The table lists the effective electron mass and mean nearest-neighbour distance of 16 crystals of four elements. All values were calculated with PBE+D3 in GPAW.

```
crystal	electron mass (mₑ)	mean nearest-neighbour distance (Å)
BaSrCl2F2 (Imma)	0.576	2.75
BaLiGaP2 (I-4m2)	0.316	2.65
Ca2CdHgS4 (P3m1)	0.162	2.60
Zn3CdTe2Se2 (Cmm2)	0.081	2.54
MgZnAsI (P3m1)	0.165	2.53
GaInSeS (P-6m2)	0.126	2.52
AlGa2InAs4 (P-4m2)	0.027	2.50
AlGa2InAs4 (Pm)	0.032	2.49
AlGaIn2S6 (R3)	0.105	2.46
Zn4Te2SeS (P-42m)	0.109	2.45
AlGa2In2P5 (Cm)	0.104	2.41
Zn3CdSe2S2 (P3m1)	0.118	2.41
Zn2CdHgS4 (P3m1)	0.116	2.39
CsKMg2F6 (Fm-3m)	0.477	2.25
Be2CdHgS4 (P3m1)	0.194	2.21
Mg2Ga3InO8 (R-3m)	0.270	2.02
```

There is no clear tendency linking the effective electron mass to the mean nearest-neighbour distance here.